For 6 crystals that contain vanadium, the formation energy and mean nearest-neighbour distance were calculated with UPET 0.3.1 at the PET-OMat-S level. The results are given in the table. The column for the mean atomic mass is given by the formula and does not depend on the calculations.

```
crystal,structure,formation energy (eV/atom),mean nearest-neighbour distance (Å),mean atomic mass (u)
ZrVZn,Imma,-0.10,2.659,69.18
Li6VCl8,Fm-3m,-1.84,2.535,25.08
VCu3Se2S2,Cmm2,-0.56,2.284,57.96
ScVW,Imma,0.11,2.792,93.25
TiNb2VSe8,C2/m,-0.73,2.548,76.37
Nb3V2N5,R-3m,-0.95,2.133,45.06
```

A larger mean nearest-neighbour distance is, in most cases, accompanied by a higher mean atomic mass. A departure from this tendency is seen for ZrVZn and TiNb2VSe8. Although the mean nearest-neighbour distance of ZrVZn (2.659 Å) is larger than that of TiNb2VSe8 (2.548 Å), its mean atomic mass is lower, at 69.18 u against 76.37 u. For Li6VCl8 and TiNb2VSe8, the mean nearest-neighbour distance is nearly identical (2.535 Å and 2.548 Å), but the mean atomic mass differs markedly (25.08 u and 76.37 u). The mean nearest-neighbour distance ranges from 2.133 Å for Nb3V2N5 to 2.792 Å for ScVW.